### Results for films with (0001) faces: ionisation energy and minimum direct gap

We start with 9 films with (0001) faces. Their ionisation energy and minimum direct gap were calculated with r2SCAN in VASP 6.6.1, and the table shows the results. Before these calculations, the structures had been relaxed with another method, PBEsol.

| crystal | crystal structure | film | ionisation energy (eV) | minimum direct gap (eV) |
|---|---|---|---|---|
| SiO2(0001) | P3_121 | 12.7 Å | 8.71 | 4.425 |
| Al2O3(0001) | – | 9 Å, Al at the surface | 7.02 | 5.709 |
| Lu2O3(0001) | P-3m1 | 11.3 Å | 6.99 | 4.839 |
| TiZnO3(0001) | R-3 | 9.2 Å | 6.74 | 3.631 |
| Rh2O3(0001) | R-3c | 9.2 Å | 5.16 | 0.716 |
| Al3InO6(0001) | – | 9 Å, In at the surface | 4.66 | 2.518 |
| GeSn(0001) | R-3m | 14.1 Å, H-capped | 4.60 | 0.236 |
| Al5InO9(0001) | – | 13 Å, In at the surface | 4.56 | 2.463 |
| Ba9GaIn2N9(0001) | – | 8 Å, In at the surface | 3.10 | 1.090 |

Crystals with a higher ionisation energy tend to have a larger minimum direct gap as well, although the trend is not strict. One exception is worth pointing out: Rh2O3(0001) has a higher ionisation energy than Al5InO9(0001) (5.16 eV against 4.56 eV), but its minimum direct gap is smaller, 0.716 eV compared with 2.463 eV.